Lattice parameter a, minimum optical phonon frequency and basal-plane Drude plasma energy for a set of crystals of the WC type

The lattice parameter a, minimum optical phonon frequency and basal-plane Drude plasma energy given here for 9 crystals of the WC type came from r2SCAN calculations run in the unnamed code.

| crystal | a (Å) | min. optical phonon at Γ (cm⁻¹) | basal-plane Drude plasma energy (eV) |
|---|---|---|---|
| CuPt | 2.714 | 95.1 | 7.893 |
| AlCu | 2.758 | 182.5 | 6.014 |
| AgPd | 2.817 | 76.8 | 6.602 |
| ZnPt | 2.871 | 121.6 | 7.152 |
| AlRu | 2.874 | 235.4 | 5.288 |
| CdPd | 3.016 | 101.1 | 6.519 |
| TaC | 3.046 | 484.8 | 6.003 |
| NbC | 3.058 | 461.0 | 5.622 |
| MoP | 3.235 | 397.2 | 5.179 |

- A higher basal-plane Drude plasma energy tended to go with a smaller lattice parameter a in this table.
- ZnPt and AlCu did not fit this. The basal-plane Drude plasma energy of ZnPt was higher (7.152 eV against 6.014 eV), but its lattice parameter a, 2.871 Å, was larger than the 2.758 Å of AlCu.
- CuPt came out with the highest basal-plane Drude plasma energy (7.893 eV), while MoP had the lowest (5.179 eV).